This table gives calculated values of net spin moments per atom for 6 crystals of space group P4/mmm. The calculations were done with LDA in FLEUR. A separate method, PBE, was used to relax the crystal structures before these calculations were run. Bear in mind that the mean atomic mass needs no calculation of this kind, since it comes straight from the formula.

| crystal | net moment per atom (μB) | mean atomic mass (u) |
|---|---|---|
| Mn2CoPd | 2.2 | 68.8 |
| VCrN2 | 0.4 | 32.7 |
| Ta4Co2WMo | 0.2 | 140.2 |
| FePt3 | 0.0 | 160.3 |
| VMoN2 | 0.0 | 43.7 |
| VWN2 | 0.0 | 65.7 |

Knowing the net spin moment per atom of a crystal in this table tells us little about its mean atomic mass.